The following table holds calculated values of the minimum direct gap and c-axis lattice thermal conductivity at 300 K for 11 crystals of space group R3m. The calculations were done with PBEsol in the unnamed code.

```
crystal    minimum direct gap (eV)  c-axis lattice thermal conductivity at 300 K (W/(m K))
HfGe2N4                      1.040                                                    4.56
Sc3AlInN5                    1.595                                                    6.93
Al2In3As5                    0.205                                                    8.87
InGaZnO4                     1.172                                                   16.44
Al2In3N5                     0.269                                                   21.73
Ga3AlAs4                     0.636                                                   24.09
Ga7As6P                      0.556                                                   25.31
Si3Ge11                      0.326                                                   25.74
GaAl3As4                     1.167                                                   28.53
Al2Ga3P5                     1.781                                                   30.17
AlGaIn2N4                    0.487                                                   44.49
```

In this table, the c-axis lattice thermal conductivity at 300 K does not follow the minimum direct gap in any clear way. The highest c-axis lattice thermal conductivity at 300 K in the table is found for AlGaIn2N4 (44.49 W/(m K)), and the lowest for HfGe2N4 (4.56 W/(m K)). Averaged over the 6 crystals that contain gallium, the c-axis lattice thermal conductivity at 300 K comes to 28.17 W/(m K). The other crystals give a mean of 13.57 W/(m K).